## Density of states near the Fermi level, distance to the site's neighbours and change in volume per atom across point defects in crystals that contain iron

These are calculated values, not measured ones: density of states near the Fermi level, distance to the site's neighbours and change in volume per atom for 13 point defects in crystals that contain iron, computed with r2SCAN using VASP.

```
crystal    crystal structure                      defect  DOS within 0.4 eV of the Fermi level (states/eV per atom)  mean distance to neighbours (Å)  change in volume (%)
HfCrFe2               P4/mmm                      25% Zr                                                      1.014                             2.81                  0.42
FeSi               CsCl type  Sb-doped, cell of 32 atoms                                                      0.654                             2.45                  3.21
Ba2FeMoO6              Fm-3m   W-doped, cell of 40 atoms                                                      0.191                             1.94                  0.26
Zr2Fe                 I4/mcm  Co-doped, cell of 24 atoms                                                      0.955                             2.74                  0.02
FeB4                    Pnnm                     12.5% C                                                      0.406                             1.91                 -1.22
Ba2FeWO6               Fm-3m  Ga-doped, cell of 40 atoms                                                      0.134                             2.04                 -0.14
FePd3             Cu3Au type  Zn-doped, cell of 32 atoms                                                      0.728                             2.75                  0.08
Sc6FeSb2               P-62m  Ge-doped, cell of 27 atoms                                                      0.866                             2.94                 -1.46
Fe2TeO6             P4_2/mnm                     4.17% N                                                      0.097                             1.94                 -0.15
BaFe2AsP                I4mm   K-doped, cell of 25 atoms                                                      0.695                             3.65                 -0.10
Fe3Ge                  Fm-3m  Ni-doped, cell of 32 atoms                                                      0.707                             2.49                  0.12
GaFe               CsCl type  Pb-doped, cell of 32 atoms                                                      0.766                             2.76                  5.51
FeCo               CsCl type                    12.5% Sc                                                      0.423                             2.56                  4.11
```

There is a tendency for the density of states near the Fermi level to be higher where the distance to the site's neighbours is larger. An exception to this is K-doped BaFe2AsP compared with Co-doped Zr2Fe. Its distance to the site's neighbours is larger (3.65 Å against 2.74 Å), and still its density of states near the Fermi level (0.695 states/eV per atom) is lower than that of Co-doped Zr2Fe (0.955 states/eV per atom). Split the table into the 3 crystals that contain oxygen and the others: the mean density of states near the Fermi level is 0.141 states/eV per atom for the first group and 0.721 states/eV per atom for the second. The extremes of the density of states near the Fermi level are HfCrFe2 with 25% Zr at 1.014 states/eV per atom and Fe2TeO6 with 4.17% N at 0.097 states/eV per atom.